**Computed lattice parameter a, formation energy and band gap in crystals of space group P-1 that contain tellurium**

For 11 crystals of space group P-1 that contain tellurium, we collect here the lattice parameter a, formation energy and band gap as obtained from PBEsol calculations carried out in VASP.

```
crystal        a (Å)  formation energy (eV/atom)  band gap (eV)
Pd2PtSnTe4    6.8893                       -0.26            0.0
Cs2SiTe4      8.0488                       -0.59            1.2
Sn2Sb2Te5     7.5300                       -0.15            0.0
Ca4ZrHf3Te12  7.1549                       -1.07            0.1
Li4TeO5       5.1114                       -1.85            2.9
Pt2Te3Se      6.4421                       -0.40            0.0
Ag4TeO5       6.0201                       -0.48            0.0
Sn3TeSeS2     7.7942                       -0.35            0.0
Na4TeO5       5.7063                       -1.61            2.1
K4TeO5        6.3882                       -1.53            1.9
TiGeTe4O12    5.3051                       -1.55            3.0
```

The largest lattice parameter a in the table belongs to Cs2SiTe4 (8.0488 Å), and the smallest to Li4TeO5 (5.1114 Å). A higher formation energy generally goes along with a larger lattice parameter a in this set.

Not every pair follows this pattern. Although Pd2PtSnTe4 has a higher formation energy than Cs2SiTe4, -0.26 eV/atom versus -0.59 eV/atom, its lattice parameter a of 6.8893 Å is smaller than that of Cs2SiTe4, which is 8.0488 Å. If we separate the 5 crystals that contain oxygen from the rest, their mean lattice parameter a is 5.7062 Å, against 7.3099 Å for the others.

It is worth recalling that PBEsol tends to give band gaps smaller than those measured.